# Calculated band gap, formation energy and lattice parameter a for crystals of space group Im-3 that contain oxygen

Calculated band gap, formation energy and lattice parameter a for 14 crystals of space group Im-3 that contain oxygen are tabulated here. Method: PBEsol, program: VASP. The atomic mass column is taken from the formula and was not calculated.

```
crystal      band gap (eV)  formation energy (eV/atom)  mean atomic mass (u)  a (Å)
Hf4Cu3SnO12          0.178                     -2.4207                  60.8   7.72
Hf4Zn3SnO12          3.533                     -2.6687                  61.0   7.78
SrMn7O12             0.000                     -1.8864                  33.2   7.36
SrCr7O12             0.000                     -2.0281                  32.2   7.32
Ti4Cu3O12            0.000                     -2.1474                  30.2   7.30
WO3                  0.451                     -2.1415                  58.0   7.62
Cu3Si4O12            0.000                     -1.8697                  26.1   6.85
SrCu7O12             0.000                     -0.7700                  36.2   7.26
Ti4Zn3SnO12          1.276                     -2.4079                  34.9   7.46
Mg3Hf4SnO12          3.958                     -3.0792                  54.9   7.78
Hf4Cd3SnO12          3.217                     -2.6075                  68.1   7.97
Zr4Zn3SnO12          3.437                     -2.5776                  43.6   7.83
Cu3Sn4O12            0.000                     -1.2626                  45.1   7.61
Hf4Hg3SnO12          2.075                     -2.3582                  81.3   8.02
```

Along Ti4Zn3SnO12 1.276 eV, Zr4Zn3SnO12 3.437 eV, Hf4Zn3SnO12 3.533 eV, one element moves down its group and the band gap rises at each step. As a rule, though not without exceptions, a crystal with a higher formation energy has a smaller band gap.

The comparison between Hf4Hg3SnO12 and Hf4Cu3SnO12 breaks the pattern. The formation energy is -2.3582 eV/atom for Hf4Hg3SnO12 and -2.4207 eV/atom for Hf4Cu3SnO12, but the band gap of Hf4Hg3SnO12, 2.075 eV, is larger than the 0.178 eV found for Hf4Cu3SnO12. Mean band gap: 2.209 eV for the 8 crystals that contain tin, 0.075 eV for the rest.